### Calculated outward shift of the neighbours, gap between filled and empty levels and defect formation energy for point defects in crystals that contain chlorine

These 7 point defects in crystals that contain chlorine are listed with their outward shift of the neighbours, gap between filled and empty levels and defect formation energy, which we calculated with r2SCAN in VASP 6.6.1.

```
crystal    crystal structure                                                     defect  mean outward shift of neighbours (Å)  gap between filled and empty levels (eV)  defect formation energy (eV)
Na6BrClO2              Fm-3m                               Br vacancy, cell of 39 atoms                                  0.01                                       0.1                         4.527
AgCl               rock salt                               Cl vacancy, cell of 31 atoms                                 -0.71                                       0.0                         0.965
Cs2TeCl6               Fm-3m                               Cl vacancy, cell of 35 atoms                                 -0.24                                       1.0                         2.014
LuYCl6                   P-6  Cl vacancy (next to 8 Cl, 2 Lu and 1 Y), cell of 23 atoms                                 -0.02                                       0.7                         4.265
Ca3AsCl3               Pm-3m                        Cl-on-As antisite, cell of 28 atoms                                  0.09                                       0.0                         1.558
KCl                rock salt                               Cl vacancy, cell of 31 atoms                                  0.02                                       0.7                         0.424
Li6VCl8                Fm-3m                               Li vacancy, cell of 29 atoms                                  0.06                                       0.0                         2.733
```

The Br vacancy in Na6BrClO2 has the highest defect formation energy in the table, 4.527 eV, while the Cl vacancy in KCl has the lowest, 0.424 eV. Knowing the gap between filled and empty levels here tells you little about the defect formation energy. Each defect is neutral, and the energies count atoms as exchanged with the pure elements.